Listed below are 10 point defects in crystals that contain phosphorus with their maximum shift of a host atom and defect formation energy, as calculated with PBE in Quantum ESPRESSO 7.5.

| crystal | crystal structure | defect | max. shift of a host atom (Å) | defect formation energy (eV) |
|---|---|---|---|---|
| LaNi2P2 | I4/mmm | Ni vacancy, cell of 24 atoms | 0.07 | 0.777 |
| Al3GaAs3P | R3m | Al-on-As antisite (next to 3 Al and 1 Ga), cell of 32 atoms | 0.10 | 2.939 |
| Zr2Ge2PCl | P4mm | Cl-on-P antisite, cell of 24 atoms | 0.11 | -0.094 |
| K4HgP2 | R-3m | Hg vacancy, cell of 27 atoms | 0.17 | 2.759 |
| HgSnPN | P3m1 | Sn-on-Hg antisite, cell of 36 atoms | 0.21 | -1.007 |
| AlGaPN | R3m | P-on-Al antisite, cell of 28 atoms | 0.21 | 1.750 |
| AlInAsP | Pm | In-on-As antisite (site 2 of 3), cell of 24 atoms | 0.23 | 2.668 |
| In5SbP4 | R3m | In interstitial, cell of 31 atoms | 0.29 | 2.184 |
| Ga3SbAsP | P3m1 | Ga vacancy (next to 3 As and 1 Sb), cell of 23 atoms | 0.43 | 2.321 |
| MgMo2P2O10 | P1 | Mo vacancy (site 2 of 2), cell of 29 atoms | 1.94 | 0.833 |

Of the crystals listed, the Mo vacancy in MgMo2P2O10 had the largest maximum shift of a host atom, 1.94 Å, and the Ni vacancy in LaNi2P2 had the smallest maximum shift of a host atom, 0.07 Å. The maximum shift of a host atom of a crystal here gave no useful indication of its defect formation energy. Defect energies were calculated for neutral defects, with atoms exchanged with the pure elements.